Calculated volume per atom, density and band gap for crystals that contain oxygen

For 7 crystals that contain oxygen I computed the volume per atom, density and band gap using r2SCAN+rVV10 as implemented in the unnamed plane-wave code. The values are collected below. The column with mean atomic mass is taken from the formula, not from any calculation.

| crystal | structure | volume per atom (Å³) | density (g/cm³) | band gap (eV) | mean atomic mass (u) |
|---|---|---|---|---|---|
| ZrSn2O4 | I-4 | 21.5 | 4.33 | 1.2 | 56 |
| PbO | P4/nmm | 19.8 | 9.34 | 1.5 | 112 |
| Zr3O | P6_322 | 17.8 | 6.75 | 0.0 | 72 |
| La2O3 | P-3m1 | 16.2 | 6.66 | 4.2 | 65 |
| BaTiO3 | P4mm | 12.8 | 6.05 | 2.2 | 47 |
| TiO2 | rutile | 10.3 | 4.28 | 2.2 | 27 |
| SiO2 | CdI2 type | 9.3 | 3.56 | 7.2 | 20 |

I see the band gap and the volume per atom moving in opposite directions in most cases: a crystal with a larger band gap usually has a smaller volume per atom. An exception I find is La2O3, whose band gap (4.2 eV) is larger than that of TiO2 (2.2 eV) while its volume per atom (16.2 Å³) is larger than that of TiO2 (10.3 Å³). In this set the band gap is smallest for Zr3O (0.0 eV) and largest for SiO2 (7.2 eV).